### Table of longitudinal speed of sound and Poisson's ratio for crystals that contain copper

The table lists longitudinal speed of sound and Poisson's ratio for 14 crystals that contain copper, calculated with PET-OMat-S in UPET. These results do not establish that all listed crystals can be made, and some of them exist only on paper.

<table>
<tr><th>crystal</th><th>structure</th><th>longitudinal speed of sound (km/s)</th><th>Poisson's ratio</th></tr>
<tr><td>CuAgPdSn</td><td>Pm</td><td>3.705</td><td>0.4069</td></tr>
<tr><td>YZnCu</td><td>Imm2</td><td>3.874</td><td>0.3711</td></tr>
<tr><td>Al4NiCuIr2</td><td>Cmmm</td><td>5.375</td><td>0.3015</td></tr>
<tr><td>Al2CuRh</td><td>P4/mmm</td><td>5.672</td><td>0.3358</td></tr>
<tr><td>CdCu2O3</td><td>P6_3mc</td><td>4.637</td><td>0.4379</td></tr>
<tr><td>Cu3Pd3Sn2</td><td>R3m</td><td>3.896</td><td>0.4331</td></tr>
<tr><td>MnNi2Cu2</td><td>I4/mmm</td><td>4.933</td><td>0.2946</td></tr>
<tr><td>Co7Cu</td><td>Cmm2</td><td>5.637</td><td>0.2949</td></tr>
<tr><td>Al3Cu2Sn</td><td>Fmm2</td><td>4.539</td><td>0.3412</td></tr>
<tr><td>TiCdCu2Te4</td><td>I-42m</td><td>3.362</td><td>0.3814</td></tr>
<tr><td>Al6Ni2CuPt3</td><td>Cmmm</td><td>4.872</td><td>0.3726</td></tr>
<tr><td>ZrCu2PbS4</td><td>Pm</td><td>4.213</td><td>0.2833</td></tr>
<tr><td>K4CuAs2</td><td>R-3m</td><td>3.257</td><td>0.2883</td></tr>
<tr><td>MnCrInCu</td><td>P4mm</td><td>4.236</td><td>0.3211</td></tr>
</table>

The values of Poisson's ratio and longitudinal speed of sound in the table are not related in a clear way. The Poisson's ratio is almost equal for YZnCu (0.3711) and Al6Ni2CuPt3 (0.3726). The longitudinal speed of sound, however, differs clearly: 3.874 km/s against 4.872 km/s.